Here we have calculated the transverse speed of sound, Poisson's ratio, shear modulus and longitudinal speed of sound for 17 crystals of two elements, using PW91 as the method and VASP as the program, and collected the results in a table.

| crystal | transverse speed of sound (km/s) | Poisson's ratio | shear modulus (GPa) | longitudinal speed of sound (km/s) |
|---|---|---|---|---|
| CrSi2 (P6_222) | 5.52 | 0.1890 | 153 | 8.919 |
| SiGe (zinc blende) | 3.81 | 0.2040 | 55 | 6.243 |
| GeTe (R3m) | 2.01 | 0.2120 | 24 | 3.321 |
| GeSe (R3m) | 2.16 | 0.2270 | 25 | 3.641 |
| GaAs (zinc blende) | 2.84 | 0.2281 | 41 | 4.777 |
| GaAs (wurtzite) | 2.81 | 0.2310 | 40 | 4.755 |
| AlAs (wurtzite) | 3.29 | 0.2590 | 39 | 5.766 |
| InAs (zinc blende) | 2.16 | 0.2834 | 25 | 3.925 |
| Bi5Sb3 (R3m) | 1.41 | 0.2838 | 17 | 2.565 |
| GaRu (CsCl type) | 2.96 | 0.3075 | 89 | 5.614 |
| Ni3Ge (Cu3Au type) | 3.03 | 0.3084 | 83 | 5.761 |
| InN (wurtzite) | 2.81 | 0.3120 | 53 | 5.380 |
| FeRu (CsCl type) | 3.02 | 0.3190 | 92 | 5.855 |
| CuI (zinc blende) | 1.63 | 0.3322 | 15 | 3.249 |
| YCd3 (Fm-3m) | 1.69 | 0.3371 | 22 | 3.400 |
| CdS (zinc blende) | 1.94 | 0.3566 | 17 | 4.106 |
| HgS (zinc blende) | 1.47 | 0.3621 | 15 | 3.161 |

If we sort the table by longitudinal speed of sound, CrSi2 comes out on top with 8.919 km/s, and Bi5Sb3 sits at the bottom with 2.565 km/s. As a rule of thumb for this table, a higher longitudinal speed of sound mostly comes with a higher transverse speed of sound, even if not every pair of crystals follows it. We should not expect the rule to hold for every pair. For CdS and GeSe, the longitudinal speed of sound values are 4.106 km/s and 3.641 km/s, so CdS has the higher one, but the transverse speed of sound values are 1.94 km/s and 2.16 km/s, and the transverse speed of sound of CdS is lower.